# Calculated minimum direct gap and volume per atom across crystals that contain nitrogen

Calculations with BLYP in VASP supply the minimum direct gap and volume per atom of 9 crystals that contain nitrogen, which the following table sets side by side.

```
crystal   structure  minimum direct gap (eV)  volume per atom (Å³)
YScAlN3        Imm2                      1.4                12.102
Al4CN2O       I-42m                      2.8                11.266
CuBC4N4       P-43m                      3.3                16.464
Zr3Si3N8       R-3m                      1.6                11.436
Sc3AlN4      P4/mmm                      0.3                11.182
GaAlN2         P3m1                      2.6                11.525
Al2GaN3       P-3m1                      3.5                 9.105
Sc4InN5      I4/mmm                      0.4                12.220
B2PN           P3m1                      1.2                 9.111
```

No crystal here has a minimum direct gap above that of Al2GaN3, 3.5 eV, and none falls below that of Sc3AlN4, 0.3 eV. The minimum direct gaps scatter without a clear trend when we order the crystals by volume per atom.

Compare Al4CN2O and Sc3AlN4: almost equal in volume per atom (11.266 Å³ and 11.182 Å³), they part ways in minimum direct gap (2.8 eV and 0.3 eV). Among the crystals, 3 contain scandium. Their mean minimum direct gap is 0.7 eV, against 2.5 eV for all the others.